Computed formation energy, volume per atom and density for crystals that contain chlorine

The formation energy, volume per atom and density given here for 9 crystals that contain chlorine are results of PBE calculations run in CP2K 2026.2.

| crystal | structure | formation energy (eV/atom) | volume per atom (Å³) | density (g/cm³) |
|---|---|---|---|---|
| CsRbZrCl6 | F-43m | -2.045 | 33.41 | 2.88 |
| Cs2BrCl | R-3m | -2.015 | 48.03 | 3.29 |
| GaCuAsCl | I2_12_12_1 | -0.283 | 23.31 | 4.34 |
| Cs4NbBiCl12 | P-3m1 | -1.649 | 37.37 | 3.11 |
| Ti2NCl | P-6m2 | -1.051 | 12.59 | 4.79 |
| Pd2NCl | P4_2 | 0.353 | 19.92 | 5.47 |
| LiNiClO6 | P312 | -0.192 | 10.12 | 3.59 |
| In7CCl12 | R-3 | -0.751 | 27.57 | 3.74 |
| CuCl | zinc blende | -0.458 | 20.37 | 4.04 |

The highest formation energy in the table belongs to Pd2NCl, at 0.353 eV/atom, and the lowest to CsRbZrCl6, at -2.045 eV/atom. A larger volume per atom mostly goes with a lower formation energy in this table. An exception appears when GaCuAsCl is compared with Ti2NCl. With a volume per atom of 23.31 Å³ against 12.59 Å³, GaCuAsCl has the larger volume per atom, while its formation energy (-0.283 eV/atom) is higher than that of Ti2NCl (-1.051 eV/atom). For the 3 crystals that contain caesium, the mean formation energy is -1.903 eV/atom, against -0.397 eV/atom for the rest. With PBE, calculated volumes usually come out slightly too large. This makes the densities slightly too low.